Mean nearest-neighbour distance, density, density of states near the Fermi level and formation energy for a set of crystals of space group I4mm

In this table, 12 crystals of space group I4mm appear with their mean nearest-neighbour distance, density, density of states near the Fermi level and formation energy. None of the numbers were measured. All were calculated with PBE in VASP.

\begin{tabular}{lrrrr}
\hline
crystal & mean nearest-neighbour distance (Å) & density (g/cm³) & DOS within 0.2 eV of the Fermi level (states/eV per atom) & formation energy (eV/atom) \\
\hline
BaNi2SiGe & 2.542 & 5.82 & 0.58 & -0.48 \\
LaYMnO4 & 2.080 & 6.28 & 0.36 & -2.71 \\
LaAl3Au & 2.688 & 6.58 & 0.26 & -0.67 \\
AlCoRu & 2.525 & 8.09 & 0.74 & -0.28 \\
LaNi2SiBi & 2.542 & 8.37 & 0.60 & -0.57 \\
Zr2HfCN2 & 2.286 & 9.03 & 0.26 & -1.53 \\
LuCo2GeSn & 2.490 & 9.29 & 0.58 & -0.38 \\
Zr3Hf2CN4 & 2.277 & 9.56 & 0.31 & -1.62 \\
TiAlIr & 2.639 & 9.78 & 0.88 & -0.73 \\
TiTa3VC5 & 2.164 & 10.92 & 0.41 & -0.67 \\
Ti2Cu3IrW2 & 2.613 & 12.03 & 0.75 & -0.03 \\
FeCoPt & 2.510 & 13.19 & 0.90 & -0.08 \\
\hline
\end{tabular}

For the crystals that contain carbon, 3 in number, the mean density of states near the Fermi level is 0.33 states/eV per atom. The rest come to 0.63 states/eV per atom. Crystals with a higher density of states near the Fermi level mostly have a higher formation energy as well, though the rule does not hold for every pair. For TiAlIr and LuCo2GeSn the tendency is reversed: density of states near the Fermi level 0.88 states/eV per atom against 0.58 states/eV per atom, formation energy -0.73 eV/atom against -0.38 eV/atom, so TiAlIr has the higher density of states near the Fermi level but the lower formation energy. With a density of states near the Fermi level of 0.36 states/eV per atom against 0.26 states/eV per atom for LaAl3Au, LaYMnO4 has the higher density of states near the Fermi level of the two. Here too the tendency fails, since the formation energy of LaYMnO4 (-2.71 eV/atom) is lower than that of LaAl3Au (-0.67 eV/atom).